The table lists the density and volume per atom of 8 crystals of space group Fddd. All values were calculated with PBEsol in Quantum ESPRESSO.

| crystal | density (g/cm³) | volume per atom (Å³) |
|---|---|---|
| RuB2 | 7.8 | 8.75 |
| LiMnO2 | 4.3 | 9.02 |
| Al2Ru | 6.3 | 13.69 |
| SiO2 | 2.4 | 13.84 |
| NbAl2 | 4.8 | 16.81 |
| Tl2Ru | 13.9 | 20.25 |
| Rb2Pd3Se4 | 5.7 | 26.31 |
| Cs2NbCuSe4 | 4.7 | 32.44 |

In this table the volume per atom and the density show no clear relation. Density is the mean atomic mass divided by the volume per atom. With the mass in u and the volume in Å³, multiply by 1.6605 to get g/cm³.